The following 15 point defects in crystals that contain tantalum were calculated with PBEsol in VASP 6.6.1, and the table gives their density of states near the Fermi level and distance to the site's neighbours.

| crystal | crystal structure | defect | DOS within 0.4 eV of the Fermi level (states/eV per atom) | mean distance to neighbours (Å) |
|---|---|---|---|---|
| Ta2Si3C5 | I-4m2 | 10% N | 0.446 | 1.97 |
| ZrTiTa2N4 | Pmm2 | Nb-doped, −1% biaxial strain in the (001) plane, cell of 32 atoms | 0.346 | 2.19 |
| TiTa2C3 | P-3m1 | N-doped, cell of 24 atoms | 0.328 | 2.20 |
| Ti2TaWN4 | P3m1 | 4.17% O | 0.393 | 2.22 |
| TiTa2NbC4 | Cmmm | 25% B | 0.318 | 2.24 |
| TaNb2WO8 | Cmm2 | 25% Sb | 0.355 | 2.26 |
| TiTaNbC3 | P3m1 | 3.7% P | 0.316 | 2.37 |
| Ta2NbC3 | I4/mmm | P-doped, cell of 30 atoms | 0.336 | 2.41 |
| Ta3MoS6 | R3 | 8.33% W | 0.519 | 2.44 |
| Zr3Ta4C7 | C2/m | 14.3% P | 0.305 | 2.47 |
| TaCo6W | P-6m2 | 5.56% Pt | 0.879 | 2.58 |
| TaNbAsP | Imm2 | 20% Sn | 0.308 | 2.70 |
| TaNb4N5 | Amm2 | 20% Cl | 0.312 | 2.74 |
| TaSi2 | P6_422 | Ni-doped, cell of 27 atoms | 0.321 | 2.80 |
| TaHg3 | Cu3Au type | 16.7% Pb | 0.526 | 3.06 |

Within this set, the density of states near the Fermi level does not follow the distance to the site's neighbours in any evident way. Of the crystals listed, TaHg3 with 16.7% Pb has the largest distance to the site's neighbours, at 3.06 Å, and Ta2Si3C5 with 10% N the smallest, at 1.97 Å.